## Effective electron mass, mean nearest-neighbour distance and band gap of crystals of space group P4/nmm that contain chlorine from calculation

The table below lists the effective electron mass, mean nearest-neighbour distance and band gap of 10 crystals of space group P4/nmm that contain chlorine, calculated at the r2SCAN level with VASP. The mean atomic mass requires no calculation, as it is fixed by the chemical formula.

| crystal | mean atomic mass (u) | electron mass (mₑ) | mean nearest-neighbour distance (Å) | band gap (eV) |
|---|---|---|---|---|
| SrAgSCl | 65.75 | 0.324 | 2.7978 | 1.7 |
| CsCuCl2 | 66.84 | 0.339 | 2.6382 | 1.9 |
| LaTeCl | 100.65 | 0.436 | 3.1240 | 1.0 |
| PbClF | 87.22 | 0.440 | 2.7195 | 3.9 |
| Na2InH4ClO4 | 22.02 | 0.472 | 1.4065 | 4.1 |
| GeClF | 42.36 | 0.502 | 2.4976 | 2.8 |
| PbBrCl | 107.52 | 0.537 | 2.9088 | 3.0 |
| SrClF | 47.36 | 0.551 | 2.6975 | 6.5 |
| BaClF | 63.93 | 0.553 | 2.8393 | 6.0 |
| CaClF | 31.51 | 0.644 | 2.5530 | 6.3 |

The mean atomic mass and the mean nearest-neighbour distance tend to increase together, so that crystals whose mean atomic mass is higher mostly show a larger mean nearest-neighbour distance. This trend does not hold for every pair, however. Of CsCuCl2 and BaClF, CsCuCl2 has the higher mean atomic mass (66.84 u against 63.93 u), yet its mean nearest-neighbour distance (2.6382 Å) is smaller than that of BaClF (2.8393 Å). The mean nearest-neighbour distance is largest for LaTeCl (3.1240 Å) and smallest for Na2InH4ClO4 (1.4065 Å). The series CaClF 2.5530 Å, SrClF 2.6975 Å, BaClF 2.8393 Å shows a mean nearest-neighbour distance that increases with every step down the group of the changing element.